**Crystals of space group P-42m and their volume per atom, effective electron mass and band gap**

VASP 6.6.1 was used with PBE for all entries. The table holds volume per atom, effective electron mass and band gap. It covers 11 crystals of space group P-42m.

| crystal | volume per atom (Å³) | electron mass (mₑ) | band gap (eV) |
|---|---|---|---|
| NaLi2ZrCuSe4 | 26.88 | 0.906 | 2.07 |
| Al6GaBAs8 | 22.24 | 0.171 | 0.73 |
| In2HgS4 | 27.02 | 0.158 | 1.05 |
| MgZn2CdSe2S2 | 24.02 | 0.142 | 1.47 |
| InTl2SbS4 | 30.23 | 0.407 | 0.99 |
| Al6GaBN8 | 10.12 | 0.435 | 3.27 |
| Zr2HfGeS8 | 19.99 | 0.368 | 0.76 |
| Al5Ga2InN8 | 11.51 | 0.238 | 2.37 |
| ZrHf3O8 | 11.30 | 0.910 | 4.42 |
| ZrHf2SnO8 | 11.31 | 0.756 | 3.82 |
| ScGa6InN8 | 12.63 | 0.175 | 1.47 |

A larger band gap mostly goes with a smaller volume per atom. The link is not strict. An exception is NaLi2ZrCuSe4 compared with Zr2HfGeS8. Its band gap is larger: 2.07 eV versus 0.76 eV. Its volume per atom is larger: 26.88 Å³ versus 19.99 Å³.